For 15 crystals that contain tellurium, the bulk modulus and Debye temperature were calculated with PET-OMat-S, using UPET, and the results are collected in the following table.

| crystal | structure | bulk modulus (GPa) | elastic Debye temperature (K) |
|---|---|---|---|
| Zn3TeN4 | Pmn2_1 | 130.62 | 481.79 |
| Al6Ag2AsP3Te4 | Fmm2 | 56.35 | 264.42 |
| ZnFeTe2 | P-3m1 | 64.31 | 242.82 |
| Mg7ZnTe2Se6 | Amm2 | 42.15 | 232.81 |
| MgZn5Te3Se3 | P3m1 | 45.03 | 223.81 |
| Al2CuAgTe4 | I-4 | 46.16 | 204.72 |
| ZnCuAgSiTe4 | I-4 | 46.03 | 203.69 |
| Zn2Cd3Te2Se2S | Cm | 44.69 | 201.17 |
| MgZnCd2Te3S | P1 | 40.13 | 193.27 |
| Mg3Zn3Cd2Te8 | Cmm2 | 36.79 | 186.39 |
| CuGe2Te2Se | Imm2 | 29.97 | 183.57 |
| Mg4Cd4Te5Se3 | Pm | 37.64 | 180.84 |
| Cd4TeSe3 | P-43m | 41.22 | 176.16 |
| Cd5Te4Se | Imm2 | 35.74 | 162.20 |
| ZnCdHg3Te4Se | Cm | 36.21 | 154.57 |

A tendency can be seen in the table: a higher Debye temperature mostly comes with a higher bulk modulus. An exception is Mg7ZnTe2Se6. Its Debye temperature of 232.81 K exceeds the 203.69 K of ZnCuAgSiTe4, but its bulk modulus, 42.15 GPa, is lower than that of ZnCuAgSiTe4, 46.03 GPa. Averaged over the 7 crystals that contain cadmium, the Debye temperature is 179.23 K. For the remaining crystals the mean is 254.70 K. Of the crystals listed, Zn3TeN4 has the highest Debye temperature, 481.79 K, and ZnCdHg3Te4Se the lowest, 154.57 K.